Listed below are 7 crystals of space group I4_1/amd that contain oxygen. For each, the longitudinal speed of sound, transverse speed of sound, Young's modulus and effective electron mass were obtained by calculation with PBEsol in Quantum ESPRESSO 7.5.

| crystal | longitudinal speed of sound (km/s) | transverse speed of sound (km/s) | Young's modulus (GPa) | electron mass (mₑ) |
|---|---|---|---|---|
| SiO2 | 10.8 | 6.4 | 382 | 0.424 |
| ScNO4 | 7.7 | 4.2 | 161 | 0.969 |
| LiGaO2 | 7.1 | 4.2 | 226 | 0.347 |
| ScSbO4 | 6.4 | 2.8 | 106 | 0.374 |
| CaCrO4 | 6.0 | 3.0 | 79 | 1.278 |
| SnO2 | 6.0 | 2.9 | 136 | 0.217 |
| LiInO2 | 5.5 | 3.1 | 145 | 0.292 |

With respect to the transverse speed of sound, the extremes are SiO2 at 6.4 km/s and ScSbO4 at 2.8 km/s. The Young's modulus and the transverse speed of sound tend to rise together across the table. A counterexample is provided by ScSbO4 and CaCrO4. The Young's modulus is 106 GPa for ScSbO4 and 79 GPa for CaCrO4, so that of ScSbO4 is higher. The transverse speed of sound is 2.8 km/s for ScSbO4 and 3.0 km/s for CaCrO4, so that of ScSbO4 is lower.